## Net spin moment per atom, degree of spin polarisation near the Fermi level and Fermi velocity across crystals that contain vanadium

This entry records net spin moment per atom, degree of spin polarisation near the Fermi level and Fermi velocity for 6 crystals that contain vanadium. None of the values are measured: each comes from a PBE calculation in ABINIT. The geometries used here come from an earlier relaxation with PBEsol.

\begin{tabular}{lrrr}
\hline
crystal & net moment per atom (μB) & degree of spin polarisation (\%) & mean Fermi velocity (×10⁵ m/s) \\
\hline
VSiC2 (P3m1) & 0.115 & 10.2 & 2.33 \\
ZrVN2 (P-3m1) & 0.214 & 13.1 & 2.92 \\
CsVO2 (P4/mmm) & 0.634 & 68.3 & 2.35 \\
VNiSi (half-Heusler) & 0.289 & 79.2 & 1.43 \\
VPtSi (half-Heusler) & 0.331 & 96.9 & 1.69 \\
KVO2 (P4/mmm) & 0.500 & 100.0 & 1.96 \\
\hline
\end{tabular}

Of the crystals listed, KVO2 has the highest degree of spin polarisation near the Fermi level, at 100.0 %, whilst VSiC2 has the lowest, at 10.2 %. Net spin moment per atom and degree of spin polarisation near the Fermi level broadly go together here: a larger net spin moment per atom usually comes with a higher degree of spin polarisation near the Fermi level. It does not hold for CsVO2 against VPtSi: net spin moment per atom 0.634 μB against 0.331 μB, but degree of spin polarisation near the Fermi level 68.3 % against 96.9 %, so the degree of spin polarisation near the Fermi level of CsVO2 is lower.